**Calculated Fermi velocity, degree of spin polarisation near the Fermi level and net spin moment per atom for crystals with the half-Heusler structure**

The table lists 12 crystals with the half-Heusler structure with their Fermi velocity, degree of spin polarisation near the Fermi level and net spin moment per atom. Every value comes from my PBEsol calculations in FLEUR MaX-R8.1.

```
crystal,mean Fermi velocity (×10⁵ m/s),degree of spin polarisation (%),net moment per atom (μB)
HfCoSi,1.72,25.00,0.3
VMoSi,3.25,10.79,0.3
NiMoSi,2.07,15.92,0.4
CoNiSi,1.94,62.86,0.4
CoRuSi,2.35,0.12,0.5
VNiP,1.83,56.88,0.6
MnNiSb,8.05,94.38,1.3
MnPtSb,7.71,83.98,1.3
LiTbBi,0.58,90.40,1.9
LiTbSn,0.24,95.54,2.0
LiTbSi,0.24,95.62,2.0
LiTbIn,0.73,79.40,2.1
```

Of all the crystals here, LiTbSi has the highest degree of spin polarisation near the Fermi level, 95.62 %, and CoRuSi the lowest degree of spin polarisation near the Fermi level, 0.12 %. There is a loose tendency for crystals with a higher degree of spin polarisation near the Fermi level to have a larger net spin moment per atom too.

I'd point out HfCoSi and CoRuSi as a counterexample. HfCoSi has a degree of spin polarisation near the Fermi level of 25.00 % and CoRuSi one of 0.12 %, while their net spin moments per atom are 0.3 μB and 0.5 μB, so the net spin moment per atom of HfCoSi is smaller. A further case is MnNiSb compared with LiTbIn. With 94.38 % against 79.40 %, MnNiSb has a higher degree of spin polarisation near the Fermi level, though its net spin moment per atom is smaller, at 1.3 μB for MnNiSb and 2.1 μB for LiTbIn. If I take only the 6 crystals that contain silicon, the degree of spin polarisation near the Fermi level averages 35.05 %. The others average 83.43 %.